For 8 crystals that contain carbon, the shear modulus, volume per atom and Debye temperature were computed with PET-OMat-S. The program used was UPET. The table summarises the results.

```
crystal    structure  shear modulus (GPa)  volume per atom (Å³)  elastic Debye temperature (K)
VSi4C5           R3m                127.0                 10.72                          907.1
TaW2MoC4        Amm2                225.5                 10.75                          613.6
NbAlC2        P4/mmm                166.7                 10.75                          817.5
MgNi3C         Pm-3m                 67.4                 11.05                          487.2
Zr2TaMoC4       C2/m                178.9                 11.80                          648.2
TiIn3C3     P6_3/mmc                 29.4                 15.54                          284.8
Lu3TlC         Pm-3m                 76.9                 21.83                          305.5
Si3Sn4C         Pmm2                 31.6                 24.68                          292.3
```

Broadly speaking, the Debye temperature decreases as the volume per atom increases in this set, so that a larger volume per atom generally means a lower Debye temperature. Not every crystal fits this picture. For Zr2TaMoC4 the volume per atom is 11.80 Å³, which is larger than the 10.75 Å³ of TaW2MoC4, but for TaW2MoC4 the Debye temperature is 613.6 K, and that of Zr2TaMoC4, 648.2 K, is higher. The Debye temperature ranges from 284.8 K for TiIn3C3 to 907.1 K for VSi4C5. Compare VSi4C5 with TaW2MoC4. With a volume per atom of 10.72 Å³ and 10.75 Å³ respectively, they are very close in this respect, whereas the Debye temperature is 907.1 K for VSi4C5 and 613.6 K for TaW2MoC4.